Results for point defects in crystals that contain oxygen: maximum gap near the Fermi level, change in volume per atom and distance to the site's neighbours

For 8 point defects in crystals that contain oxygen, the maximum gap near the Fermi level, change in volume per atom and distance to the site's neighbours were calculated with PBEsol in Quantum ESPRESSO. The results are given below.

| crystal | crystal structure | defect | max. gap near the Fermi level (eV) | change in volume (%) | mean distance to neighbours (Å) |
|---|---|---|---|---|---|
| SrTiO3 | I4/mcm | 4.17% Br | 2.0 | 4.521 | 2.384 |
| SrCu2O2 | I4_1/amd | 25% Cd | 0.4 | 14.912 | 2.272 |
| HfO2 | P2_1/c | Y-doped, cell of 24 atoms | 4.2 | 2.606 | 2.260 |
| MgZnO2 | R-3m | F-doped, cell of 28 atoms | 2.2 | 3.019 | 2.257 |
| Sc2ZnO4 | R3m | Hf-doped, cell of 28 atoms | 2.8 | 0.051 | 2.143 |
| AlGa3O6 | R3 | 8.33% Sn | 2.9 | 3.256 | 2.119 |
| SnO2 | P4_2/mnm | Be-doped, cell of 24 atoms | 1.5 | -1.399 | 2.095 |
| Zr3HfO8 | Amm2 | Nb-doped, cell of 24 atoms | 3.5 | -0.792 | 2.000 |

Across the table, SrCu2O2 with 25% Cd is at the top end of the change in volume per atom range with 14.912 %, and Be-doped SnO2 is at the bottom end with -1.399 %. There is a positive tendency: where the change in volume per atom is larger, the distance to the site's neighbours is usually larger. One exception is AlGa3O6 with 8.33% Sn compared with Y-doped HfO2. Its change in volume per atom of 3.256 % exceeds the 2.606 % of Y-doped HfO2, while its distance to the site's neighbours of 2.119 Å is smaller than the 2.260 Å of Y-doped HfO2.